I calculated the maximum atomic spin moment and mean nearest-neighbour distance for 9 crystals that contain barium with WC, using SIESTA 5.4.2, and put the results in the table below.

| crystal | structure | max. spin moment of an atom (μB) | mean nearest-neighbour distance (Å) |
|---|---|---|---|
| Ba2NbFeO6 | Fm-3m | 3.9 | 2.1773 |
| BaMnSb2 | I4/mmm | 3.8 | 3.0150 |
| BaCrTeS | Pmm2 | 3.7 | 2.6708 |
| Ba2MnCoO5 | P4/mmm | 3.2 | 2.0933 |
| BaSrMnCoO5 | Pmmm | 3.0 | 2.0693 |
| BaFeO3 | cubic perovskite | 2.9 | 2.1161 |
| Ba2CoNiO5 | P4/mmm | 2.4 | 2.0705 |
| BaMn4O8 | R-3m | 2.3 | 1.9753 |
| BaSrCoNiO5 | Pmmm | 2.3 | 2.0419 |

As a rule, a larger maximum atomic spin moment goes along with a larger mean nearest-neighbour distance in this table, though it doesn't hold for every pair. A case that breaks the pattern is Ba2NbFeO6. Its maximum atomic spin moment is larger than that of BaMnSb2 (3.9 μB vs. 3.8 μB), and still its mean nearest-neighbour distance is smaller, 2.1773 Å against 3.0150 Å for BaMnSb2. The 4 crystals that contain cobalt have a mean maximum atomic spin moment of 2.7 μB. The rest come to 3.3 μB.